**Density, Debye temperature and elastic constant C11 across crystals of space group R-3m that contain nitrogen**

This section reports the density, Debye temperature and elastic constant C11 of 13 crystals of space group R-3m that contain nitrogen. The values were computed at the PET-MAD-S 1.6 level using UPET 0.3.1.

```
crystal	density (g/cm³)	elastic Debye temperature (K)	C11 (GPa)
Sc3AlN4	4.31	923	438.01
Sc4AlN5	4.32	921	435.98
ScAl2GaN4	5.04	917	513.13
ScVN2	5.29	856	467.15
SiGe5N8	6.24	835	529.83
Sc3GaN4	5.02	764	429.23
ZrAlN2	5.91	756	438.23
Sc3InN4	5.48	729	402.81
Zr5C2N3	6.92	666	413.91
Y2ScInN4	6.16	576	328.62
Al2In5N7	7.58	564	368.57
Zr3Ge3N8	6.07	531	323.56
RuMoN2	9.50	509	456.39
```

The density ranges from 4.31 g/cm³ for Sc3AlN4 to 9.50 g/cm³ for RuMoN2. A higher density usually goes together with a lower Debye temperature in this table. The tendency does not hold for SiGe5N8 and Sc3InN4. Of the two, SiGe5N8 has the higher density, at 6.24 g/cm³ compared with 5.48 g/cm³. Its Debye temperature, however, is higher: 835 K compared with 729 K. The tendency is broken once more by Zr5C2N3 in comparison with Zr3Ge3N8. Of the two, Zr5C2N3 shows the higher density, 6.92 g/cm³ as opposed to 6.07 g/cm³. Its Debye temperature of 666 K is higher than that of Zr3Ge3N8, which is 531 K.